So far, 8 crystals of space group Fm-3m have been calculated with PBE in GPAW 26.7.0, and their minimum direct gap and effective electron mass are listed in the table. These results rest on structures relaxed earlier with PBEsol.

\begin{tabular}{lrr}
\hline
crystal & minimum direct gap (eV) & electron mass (mₑ) \\
\hline
Cs2NaInCl6 & 3.2 & 0.440 \\
ZrSnPb2O6 & 2.5 & 0.282 \\
Ba2ZrTiO6 & 2.4 & 0.610 \\
SrTi2PbO6 & 2.0 & 0.615 \\
Mg2TaAlO6 & 1.7 & 0.314 \\
Ba2TiPbO6 & 1.7 & 0.375 \\
CaTi2SnO6 & 1.5 & 0.600 \\
TaPb2BiO6 & 0.8 & 0.325 \\
\hline
\end{tabular}

At 0.615 mₑ, the effective electron mass of SrTi2PbO6 is the largest in the set, while ZrSnPb2O6 comes lowest with 0.282 mₑ. Here, effective electron mass seems unrelated to minimum direct gap. Of the crystals listed, 4 contain titanium. Their mean effective electron mass is 0.550 mₑ, while the remaining ones average 0.340 mₑ.